**Calculated static permittivity and effective electron mass for crystals of two elements**

The static permittivity and effective electron mass tabulated here were calculated for 18 crystals of two elements. The calculations used PBEsol and were run in VASP.

```
crystal     structure  static relative permittivity  electron mass (mₑ)
AgBr        rock salt                          13.5                0.18
Ge3N4          P6_3/m                          10.1                0.24
Rb2Te    antifluorite                           6.0                0.29
CsBr        CsCl type                           7.9                0.30
Mg3P2           P-3m1                          21.0                0.33
BN        zinc blende                           6.9                0.38
Li2S     antifluorite                           7.4                0.39
MgF2         fluorite                           9.5                0.50
SiO2            I-42d                           3.9                0.55
SiO2             Ama2                           3.9                0.56
BaI2             Pnma                          11.8                0.56
SiO2              R32                           3.6                0.57
SiO2            Fd-3m                           3.8                0.59
ZrO2         I4_1/amd                          15.6                0.61
SbO2             C2/c                          20.8                0.77
HfO2             Pbca                          17.9                0.90
HfO2             Pbcn                          21.8                0.95
KO           P6_3/mmc                           9.3                1.00
```

Within this set, knowing the effective electron mass of a crystal says little about its static permittivity. Of the crystals listed, KO has the largest effective electron mass, at 1.00 mₑ, and AgBr the smallest effective electron mass, at 0.18 mₑ.